For 8 point defects in crystals that contain gallium, the defect formation energy, outward shift of the neighbours and maximum shift of a host atom were calculated with PBE using VASP 6.6.1, and the table gives the results.

```
crystal	crystal structure	defect	defect formation energy (eV)	mean outward shift of neighbours (Å)	max. shift of a host atom (Å)
AlGa4P5	Imm2	Al-on-P antisite (next to 4 Ga), cell of 30 atoms	3.0	0.086	0.115
Al3GaSbAs2P	Amm2	Al vacancy (next to 2 As, 1 P and 1 Sb), cell of 31 atoms	2.7	-0.237	0.755
Al3Ga2As2P3	Cm	As-on-Al antisite (next to 4 P), cell of 30 atoms	2.6	0.142	0.167
GaInSb2	R3m	In vacancy, cell of 27 atoms	2.1	-0.441	0.530
Ga2In2AsP3	R3m	As vacancy, cell of 31 atoms	1.8	-0.197	0.353
Al2Ga4SbAs5	P3m1	As-on-Ga antisite (site 4 of 4), cell of 36 atoms	1.8	0.124	0.131
Ga5Sb2As3	Cm	Ga-on-Sb antisite (site 2 of 2), cell of 30 atoms	1.2	-0.156	0.179
Ga3In2As5	R3m	In-on-Ga antisite (site 1 of 3), cell of 30 atoms	0.2	0.134	0.147
```

The outward shift of the neighbours does not follow the defect formation energy in any clear way here. Split by whether they contain phosphorus, the crystals differ in mean defect formation energy: 2.5 eV for those 4, 1.3 eV for the others. The defects carry no charge, and the energies assume exchange of atoms with the pure elements.